The defect formation energy and density of states near the Fermi level of 11 point defects in crystals that contain silicon were calculated with r2SCAN in VASP and are tabulated below.

```
crystal     crystal structure                                                       defect  defect formation energy (eV)  DOS within 0.4 eV of the Fermi level (states/eV per atom)
Si4GeC3                    Pm                          Si-on-Ge antisite, cell of 32 atoms                        -0.296                                                       0.09
SiGeSn2                  P3m1  Sn-on-Ge antisite (next to 1 Ge and 3 Sn), cell of 32 atoms                         0.276                                                       0.11
SiGe2Pb                Pmn2_1                          Pb-on-Si antisite, cell of 32 atoms                         0.510                                                       0.09
W4Si7Ge                  Amm2                             H interstitial, cell of 37 atoms                         1.568                                                       0.13
Co3Ni2Si10               R-3m                   Si vacancy (site 1 of 5), cell of 44 atoms                         2.413                                                       0.24
MnPd5Si                P4/mmm                          Mn-on-Si antisite, cell of 28 atoms                         2.516                                                       0.49
WMoSi2Ge2                Amm2                                 Mo vacancy, cell of 35 atoms                         2.870                                                       0.15
TiSi2                    Cmcm                          Si-on-Ti antisite, cell of 30 atoms                         3.314                                                       0.28
BaPtSi3                  I4mm                                 Pt vacancy, cell of 24 atoms                         3.378                                                       0.31
YIr2Si2                I4/mmm                                  Y vacancy, cell of 24 atoms                         4.442                                                       0.31
W4Si5Ge3                 Amm2   Si-on-W antisite (next to 2 Ge and 8 Si), cell of 24 atoms                         4.825                                                       0.24
```

Crystals with a higher defect formation energy generally have a higher density of states near the Fermi level. Although the defect formation energy of the Si-on-W antisite in W4Si5Ge3 is higher than that of the Mn-on-Si antisite in MnPd5Si (4.825 eV against 2.516 eV), its density of states near the Fermi level is lower (0.24 states/eV per atom against 0.49 states/eV per atom). Among these crystals the defect formation energy is highest for the Si-on-W antisite in W4Si5Ge3 (4.825 eV) and lowest for the Si-on-Ge antisite in Si4GeC3 (-0.296 eV). The defects are neutral, and their energies refer to atoms exchanged with the pure elements.